Each row of the table is one of 10 crystals of four elements. The columns give the effective hole mass, effective electron mass and band gap from PBEsol+D3 calculations. GPAW was used for all of them. Structure relaxation was done separately, with PBE.

| crystal | structure | hole mass (mₑ) | electron mass (mₑ) | band gap (eV) |
|---|---|---|---|---|
| BaZnNF | P4/nmm | 0.82 | 0.292 | 1.5 |
| Mg2SiGeN4 | Pc | 1.50 | 0.287 | 3.2 |
| Zn2SiGeN4 | Pc | 0.67 | 0.239 | 2.4 |
| SiGeSn2O8 | Pm | 1.61 | 0.201 | 0.9 |
| Al2Ga2P3N | Cm | 0.31 | 0.196 | 0.9 |
| Zn2BeTeS2 | Imm2 | 0.47 | 0.184 | 1.3 |
| MgZn2TeS2 | Imm2 | 0.57 | 0.158 | 1.0 |
| MgZnCdTe3 | P3m1 | 0.22 | 0.084 | 0.8 |
| Zn3CdTe2Se2 | P-4m2 | 0.15 | 0.062 | 0.6 |
| AlGaSbAs | I2_12_12_1 | 0.10 | 0.040 | 0.5 |

- Crystals with a larger band gap mostly have a larger effective electron mass as well. This is a tendency, not a strict rule.
- An exception appears with Zn2BeTeS2 and SiGeSn2O8. Of the two, Zn2BeTeS2 has the larger band gap: 1.3 eV versus 0.9 eV. Its effective electron mass, however, is smaller: 0.184 mₑ versus 0.201 mₑ.
- The band gap is largest for Mg2SiGeN4 (3.2 eV). It is smallest for AlGaSbAs (0.5 eV).